For each of 11 point defects in crystals that contain tin, the maximum shift of a host atom and outward shift of the neighbours given in the table were obtained from MACE-MPA-0 calculations carried out with MACE 0.3.16.

| crystal | crystal structure | defect | max. shift of a host atom (Å) | mean outward shift of neighbours (Å) |
|---|---|---|---|---|
| Sn2SeS | R-3m | S vacancy, cell of 27 atoms | 0.3 | -0.10 |
| YAuSn | P6_3mc | Au vacancy, cell of 35 atoms | 0.1 | -0.09 |
| SiSnC2 | P3m1 | C vacancy (next to 4 Si), cell of 31 atoms | 0.2 | -0.03 |
| Cd6SnO8 | Fm-3m | O vacancy (6-fold site), cell of 29 atoms | 0.0 | -0.02 |
| Ta3Sn | Pm-3n | Ta vacancy, cell of 31 atoms | 0.1 | 0.00 |
| Si5Ge6Sn | Pm | Ge-on-Si antisite (site 4 of 5), cell of 24 atoms | 0.1 | 0.05 |
| Ba4Zr3SnO12 | P4/mmm | Zr vacancy (site 1 of 2), cell of 39 atoms | 0.1 | 0.07 |
| Si2GeSnO8 | Cmm2 | Ge-on-Si antisite (site 1 of 2), cell of 24 atoms | 0.1 | 0.08 |
| SiGe2SnO8 | C2/m | Sn-on-Ge antisite, cell of 36 atoms | 0.1 | 0.11 |
| Sn2TeS3 | Ima2 | S vacancy (site 2 of 2), cell of 23 atoms | 0.5 | 0.13 |
| Sn4S5 | I4/m | Sn vacancy, cell of 35 atoms | 0.3 | 0.16 |

Within this set, the maximum shift of a host atom offers no reliable guide to the outward shift of the neighbours.